Band gap and effective electron mass of crystals that contain lithium

The table below lists the band gap and effective electron mass of 16 crystals that contain lithium, as calculated with r2SCAN in GPAW 26.7.0. The crystal structures had been relaxed with PBEsol before these calculations were performed. The mean atomic mass is included for reference. It is derived from the composition, not calculated.

| crystal | structure | mean atomic mass (u) | band gap (eV) | electron mass (mₑ) |
|---|---|---|---|---|
| Li5BiO | F-43m | 37.10 | 0.603 | 0.080 |
| BaLiGaP2 | I-4m2 | 55.19 | 0.695 | 0.319 |
| CsLiSnN2 | P-4m2 | 57.31 | 0.918 | 0.237 |
| Li5PO | F-43m | 11.67 | 1.160 | 0.210 |
| Li2HgSiTeSe3 | Cm | 75.88 | 1.355 | 0.180 |
| RbLiO | P4/nmm | 36.14 | 1.511 | 0.483 |
| Li2BiSbO6 | R3 | 44.06 | 1.550 | 0.502 |
| K3Li3AsP | R3m | 30.50 | 1.574 | 0.233 |
| LiGaTe2 | I-42d | 82.97 | 2.045 | 0.503 |
| LiTa2AgO6 | R3 | 57.27 | 2.545 | 0.900 |
| Li8TeS3 | Pm-3m | 23.28 | 2.972 | 0.393 |
| SrLi4Se2Br2 | P4/mmm | 48.13 | 3.100 | 0.649 |
| Li8SeO3 | Pm-3m | 15.21 | 3.363 | 0.571 |
| KLiH2S2 | P-4m2 | 18.70 | 3.668 | 0.534 |
| Li2GeO3 | Cmc2_1 | 22.42 | 4.386 | 0.530 |
| LiAlO2 | P4_12_12 | 16.48 | 5.465 | 0.484 |

Taken as a whole, the data suggest that a larger band gap is usually accompanied by a larger effective electron mass. The tendency does not hold for LiAlO2 and LiTa2AgO6. With a band gap of 5.465 eV, LiAlO2 exceeds LiTa2AgO6 (2.545 eV) in this respect, but its effective electron mass of 0.484 mₑ is smaller than that of LiTa2AgO6, which is 0.900 mₑ.